This table contains 16 point defects in crystals that contain indium. Their change in volume per atom, distance to the site's neighbours and maximum gap near the Fermi level were not taken from experiment but calculated with r2SCAN+D4 in the unnamed code.

| crystal | crystal structure | defect | change in volume (%) | mean distance to neighbours (Å) | max. gap near the Fermi level (eV) |
|---|---|---|---|---|---|
| InAgS2 | Pna2_1 | Br-doped, cell of 32 atoms | 2.588 | 2.88 | 0.875 |
| CuInS2 | I-42d | Se-doped, cell of 32 atoms | 2.491 | 2.68 | 0.663 |
| Al2In2SbAs3 | Pmm2 | Te-doped, cell of 32 atoms | 2.181 | 2.81 | 0.614 |
| In2SeS2 | I4_1md | Po-doped, cell of 40 atoms | 2.131 | 2.88 | 1.895 |
| In2S3 | R-3c | Sb-doped, cell of 40 atoms | 2.034 | 2.83 | 0.354 |
| AlIn4As2P3 | R3m | Se-doped, cell of 30 atoms | 2.014 | 2.72 | 0.739 |
| ZnInAsSe | R3m | Cd-doped, cell of 28 atoms | 1.430 | 2.67 | 0.643 |
| Ga5InP6 | Cm | As-doped, cell of 24 atoms | 0.927 | 2.46 | 1.683 |
| InGaZnO4 | R3m | As-doped, cell of 28 atoms | 0.768 | 2.24 | 1.539 |
| GaInCuAgTe4 | I-4 | 20% Hg | 0.687 | 2.80 | 0.552 |
| Zn2In2S5 | R3m | Se-doped, cell of 36 atoms | 0.637 | 2.33 | 0.375 |
| In3AsP2 | P3m1 | Si-doped, cell of 24 atoms | 0.605 | 2.56 | 0.589 |
| InAgO2 | R-3m | Cd-doped, cell of 28 atoms | 0.281 | 2.29 | 0.813 |
| AlGaInP3 | P3m1 | Mg-doped, +1% biaxial strain in the (0001) plane, cell of 24 atoms | 0.211 | 2.49 | 1.421 |
| InCuSiSe4 | I-4 | Ga-doped, cell of 35 atoms | 0.109 | 2.41 | 1.487 |
| InCuSe2 | I-42d | 25% As | -0.149 | 2.63 | 0.303 |

In general, a larger change in volume per atom goes with a larger distance to the site's neighbours in this table, although the relation does not hold for every pair. An exception to this tendency is As-doped InGaZnO4: its change in volume per atom is larger than that of InCuSe2 with 25% As (0.768 % against -0.149 %), yet its distance to the site's neighbours is smaller (2.24 Å against 2.63 Å). Of the crystals listed, 5 contain sulfur. Their mean change in volume per atom is 1.976 %, against 0.824 % for the remaining entries.